The work function and density of states near the Fermi level in this table come from HSE06 calculations in the unnamed plane-wave code and cover 8 films with (101) faces. I used structures that had already been relaxed with PBEsol.

| crystal | film | work function (eV) | DOS within 0.2 eV of the Fermi level (states/eV per atom) |
|---|---|---|---|
| WGe2(101) | 12 Å, Ge at the surface | 4.918 | 0.3 |
| W2SiGe3(101) | 12 Å, Si at the surface | 5.123 | 0.3 |
| AlW2Ge3(101) | 12 Å, Al at the surface | 4.441 | 0.4 |
| Hf13Ta2Si10(101) | 8 Å, Ta at the surface | 4.021 | 0.5 |
| NbRh(101) | 11 Å, Nb at the surface | 4.311 | 0.5 |
| Hf3Si2(101) | 8 Å, Hf at the surface | 3.749 | 0.5 |
| MgTi3Pd2(101) | 12 Å, Mg at the surface | 3.283 | 0.6 |
| LuScSb(101) | 7 Å, Lu at the surface | 3.289 | 0.9 |

The work function hardly separates MgTi3Pd2(101) (3.283 eV) from LuScSb(101) (3.289 eV). The density of states near the Fermi level does: 0.6 states/eV per atom against 0.9 states/eV per atom. Crystals with a larger work function mostly have a lower density of states near the Fermi level, though not in every case. LuScSb(101) does not fit the trend. Compared with MgTi3Pd2(101), its work function is larger (3.289 eV against 3.283 eV), while its density of states near the Fermi level is higher (0.9 states/eV per atom against 0.6 states/eV per atom).